Computed c-axis lattice thermal conductivity at 300 K, band gap and volume per atom for crystals of space group P-4m2

Below are calculated values for 10 crystals of space group P-4m2. The table gives the c-axis lattice thermal conductivity at 300 K, band gap and volume per atom, computed with PBEsol in VASP 6.6.1.

```
crystal,c-axis lattice thermal conductivity at 300 K (W/(m K)),band gap (eV),volume per atom (Å³)
GeSnC2,101.5,1.2,13.82
Ga3InP4,33.1,1.3,21.34
Mg3HgS4,1.3,1.8,23.22
Al5GaAs6,31.8,1.3,22.89
Si7Sn,16.9,0.2,21.61
Ga4AsP3,34.2,1.3,20.70
Al3InSb2As2,15.9,0.8,27.33
In4AsP3,26.7,0.3,26.08
GaInSb2,11.4,0.0,31.56
Al3GaAs2P2,30.9,1.4,21.58
```

As a tendency, the c-axis lattice thermal conductivity at 300 K is lower in crystals whose volume per atom is larger. Al3InSb2As2 and Mg3HgS4 go against this. Al3InSb2As2 has a larger volume per atom (27.33 Å³ against 23.22 Å³), yet its c-axis lattice thermal conductivity at 300 K is higher (15.9 W/(m K) against 1.3 W/(m K)). At the top of the range in c-axis lattice thermal conductivity at 300 K is GeSnC2, with 101.5 W/(m K). At the bottom is Mg3HgS4, with 1.3 W/(m K).